The table lists band gaps for 15 crystals of space group P3m1 that contain sulfur, calculated with LDA in FLEUR. All crystals were first relaxed with r2SCAN+D3(BJ), and the calculations were then performed on the relaxed structures. The mean atomic mass depends only on the formula of a crystal and is therefore not part of the calculated results.

```
crystal	band gap (eV)	mean atomic mass (u)
PtSnSe3S	0.16	97.1
ZrTiSe2S2	0.00	60.2
ZrSnSe3S	0.45	79.8
Sn4TeS7	0.64	68.9
W2MoS6	0.83	72.9
In4Se3S	0.31	91.0
PtTeS	0.00	118.2
WSeS	0.50	98.3
TaNbTe2S2	0.00	98.9
ZrSnSe2S2	0.42	72.0
HfSnSe3S	0.15	94.4
HfTi4Se7S3	0.00	67.9
HfSnSe2S2	0.51	86.5
Hf2SnTeS5	0.00	84.8
HfSnS4	1.00	70.9
```

The mean atomic mass and the band gap vary largely independently of one another across the table. ZrSnSe2S2 and HfSnS4 have nearly the same mean atomic mass (72.0 u and 70.9 u), yet their band gaps differ clearly: 0.42 eV and 1.00 eV.

The calculations describe the crystals as given, but they cannot show whether each one can be made, and some have so far existed only on paper.